Computed band gaps for crystals that contain gallium

This table gives calculated values, not measured ones: the band gaps of 11 crystals that contain gallium, obtained with vdW-DF-cx in Quantum ESPRESSO 7.5. Before these calculations, we relax all crystal structures with PBEsol. The mean atomic mass in the table follows from the formula and is not a calculated result.

| crystal | mean atomic mass (u) | band gap (eV) |
|---|---|---|
| GaBO3 (R-3c) | 26 | 4.17 |
| Al2GaBN4 (Pmm2) | 24 | 2.72 |
| AlGa5N6 (P3m1) | 38 | 2.15 |
| GaCu2BS4 (I-4) | 42 | 1.78 |
| ScGa2InN4 (P-42m) | 44 | 1.75 |
| Al3Ga3In2N8 (Pm) | 39 | 1.42 |
| AlGaCu2S4 (I-4) | 44 | 1.23 |
| Al2GaSbAs2 (Imm2) | 66 | 1.05 |
| AlGa2BP4 (Cm) | 38 | 0.84 |
| AlGaInBP4 (Cm) | 43 | 0.49 |
| Zr3GaMo3Sn (R3) | 94 | 0.00 |

Where the mean atomic mass is higher, the band gap is mostly smaller. ScGa2InN4 departs from this tendency: its mean atomic mass is higher than that of AlGa2BP4 (44 u against 38 u), yet its band gap is larger (1.75 eV against 0.84 eV). GaBO3 has the largest band gap in the table, at 4.17 eV, and Zr3GaMo3Sn the smallest, at 0.00 eV.